### Calculated Fermi velocity and mean nearest-neighbour distance for crystals that contain arsenic

The table lists 8 crystals that contain arsenic with their Fermi velocity and mean nearest-neighbour distance, calculated with PBEsol in VASP. Unlike the other columns, the mean atomic mass comes directly from the formula, not from the calculations.

| crystal | structure | mean Fermi velocity (×10⁵ m/s) | mean nearest-neighbour distance (Å) | mean atomic mass (u) |
|---|---|---|---|---|
| NbMnAs2 | P-3m1 | 3.004 | 2.4708 | 74.4 |
| MnMoAsP | P3m1 | 3.265 | 2.3592 | 64.2 |
| NbMoAs2 | P-6m2 | 3.809 | 2.5942 | 84.7 |
| Ga2AsN | R3m | 4.769 | 2.0895 | 57.1 |
| ScGaAs2 | R-3m | 5.132 | 2.6760 | 66.1 |
| MgZrAs2 | R-3m | 6.245 | 2.7246 | 66.3 |
| InAs | rock salt | 8.504 | 2.8268 | 94.9 |
| AsTe | NiAs type | 8.863 | 2.9410 | 101.3 |

Crystals with a larger mean nearest-neighbour distance mostly have a higher Fermi velocity as well. For NbMnAs2 and Ga2AsN, the mean nearest-neighbour distance is 2.4708 Å and 2.0895 Å, and the Fermi velocity is 3.004 ×10⁵ m/s and 4.769 ×10⁵ m/s. Here the crystal with the larger mean nearest-neighbour distance has the lower Fermi velocity, against the tendency. AsTe has the largest mean nearest-neighbour distance in the table, 2.9410 Å, and Ga2AsN the smallest, 2.0895 Å.